Worked example: distance to the site's neighbours, change in volume per atom and substitution energy of niobium-doped crystals that contain oxygen

The distance to the site's neighbours, change in volume per atom and substitution energy of 7 niobium-doped crystals that contain oxygen were calculated with PBE in Quantum ESPRESSO, and the results are collected in the following table.

| crystal | crystal structure | defect | mean distance to neighbours (Å) | change in volume (%) | substitution energy (eV) |
|---|---|---|---|---|---|
| HfGeO4 | I4_1/a | Nb-doped, cell of 24 atoms | 2.1875 | -0.9 | 3.599 |
| Zr4H7O | P-43m | Nb-doped, cell of 24 atoms | 2.0351 | -1.7 | 1.521 |
| TiO2 | P4_2/mnm | Nb-doped, cell of 24 atoms | 1.9983 | 1.8 | 1.261 |
| LiTaO3 | R3c | Nb-doped, cell of 40 atoms | 2.0110 | 0.0 | 0.663 |
| TaNO | P2_1/c | Nb-doped, cell of 24 atoms | 2.1084 | 0.0 | 0.507 |
| WO3 | P4/nmm | Nb-doped, cell of 32 atoms | 1.9413 | 1.0 | -0.013 |
| WMoO6 | P4/nmm | Nb-doped, cell of 32 atoms | 1.9341 | 1.1 | -0.834 |

The change in volume per atom ranges from -1.7 % for Nb-doped Zr4H7O up to 1.8 % for Nb-doped TiO2. The distance to the site's neighbours and the change in volume per atom tend to move in opposite directions: where the distance to the site's neighbours is larger, the change in volume per atom is usually smaller. A case that runs against it is Nb-doped HfGeO4, whose distance to the site's neighbours of 2.1875 Å exceeds the 2.0351 Å of Nb-doped Zr4H7O, while its change in volume per atom of -0.9 % is larger than the value for Nb-doped Zr4H7O, -1.7 %.

All defects considered here are neutral, and their energies are given for atoms exchanged with the pure elements.